This update covers 10 tellurium vacancies, with the gap between filled and empty levels, maximum shift of a host atom and outward shift of the neighbours of each calculated with rev-vdW-DF2 in VASP.

| crystal | crystal structure | defect | gap between filled and empty levels (eV) | max. shift of a host atom (Å) | mean outward shift of neighbours (Å) |
|---|---|---|---|---|---|
| Te | P3_221 | Te vacancy, +1.6% biaxial strain in the (0001) plane, cell of 26 atoms | 0.000 | 0.42 | −0.39 |
| MgSnTeS | R3m | Te vacancy, cell of 27 atoms | 0.291 | 0.39 | −0.09 |
| Ga2TeSe | P-6m2 | Te vacancy, cell of 31 atoms | 0.113 | 0.29 | −0.27 |
| GeSb2Te4 | R3m | Te vacancy (next to 3 Ge), cell of 27 atoms | 0.000 | 0.29 | 0.07 |
| SnBiSbTe4 | R3m | Te vacancy (next to 3 Sb and 3 Sn), cell of 27 atoms | 0.139 | 0.24 | −0.13 |
| ScGe2SbTe5 | P3m1 | Te vacancy (next to 3 Sc), cell of 35 atoms | 0.000 | 0.19 | 0.12 |
| Mo4Te5Se3 | Pm | Te vacancy (site 5 of 5), cell of 23 atoms | 0.206 | 0.16 | −0.08 |
| BiSb5Te9 | P3m1 | Te vacancy (site 1 of 9), cell of 44 atoms | 0.139 | 0.14 | −0.13 |
| Mo2TeSe2S | P3m1 | Te vacancy, cell of 23 atoms | 0.389 | 0.10 | −0.08 |
| Mo4Te6SeS | Pm | Te vacancy (site 3 of 6), cell of 23 atoms | 0.000 | 0.08 | −0.04 |

As far as this table goes, the outward shift of the neighbours and the gap between filled and empty levels look unrelated. Splitting the table, we find a mean gap between filled and empty levels of 0.227 eV for the 3 crystals that contain sulfur and 0.085 eV for the others.